Below are maximum gap near the Fermi level and maximum atomic spin moment of 6 lithium vacancies in crystals that contain oxygen. All values were calculated with PBE in CP2K. The input structures are PBEsol relaxed structures.

<table>
<tr><th>crystal</th><th>crystal structure</th><th>defect</th><th>max. gap near the Fermi level (eV)</th><th>max. spin moment of an atom (μB)</th></tr>
<tr><td>Li2MgMn3O8</td><td>R-3m</td><td>Li vacancy, cell of 27 atoms</td><td>0.964</td><td>2.83</td></tr>
<tr><td>Li2NbBiO6</td><td>R-3</td><td>Li vacancy, cell of 39 atoms</td><td>1.401</td><td>0.17</td></tr>
<tr><td>NaLiNb2O6</td><td>R3</td><td>Li vacancy, cell of 39 atoms</td><td>2.856</td><td>0.10</td></tr>
<tr><td>Li2TaNbO6</td><td>R3</td><td>Li vacancy (site 2 of 2), cell of 39 atoms</td><td>3.258</td><td>0.14</td></tr>
<tr><td>LiTaO3</td><td>R3c</td><td>Li vacancy, cell of 39 atoms</td><td>3.556</td><td>0.14</td></tr>
<tr><td>NaLiTaNbO6</td><td>R3</td><td>Li vacancy, cell of 39 atoms</td><td>4.224</td><td>0.10</td></tr>
</table>

- The largest maximum gap near the Fermi level belongs to the Li vacancy in NaLiTaNbO6 (4.224 eV), the smallest maximum gap near the Fermi level to the Li vacancy in Li2MgMn3O8 (0.964 eV).
- On the whole, maximum atomic spin moment runs against maximum gap near the Fermi level: the larger the maximum gap near the Fermi level, the smaller the maximum atomic spin moment, with exceptions.
- Compare the Li vacancy in LiTaO3 and the Li vacancy in NaLiNb2O6. The Li vacancy in LiTaO3 has a larger maximum gap near the Fermi level (3.556 eV vs 2.856 eV), but its maximum atomic spin moment is larger: 0.14 μB vs 0.10 μB.
- Crystals that contain tantalum (3 of them) average 3.679 eV in maximum gap near the Fermi level. The others average 1.740 eV.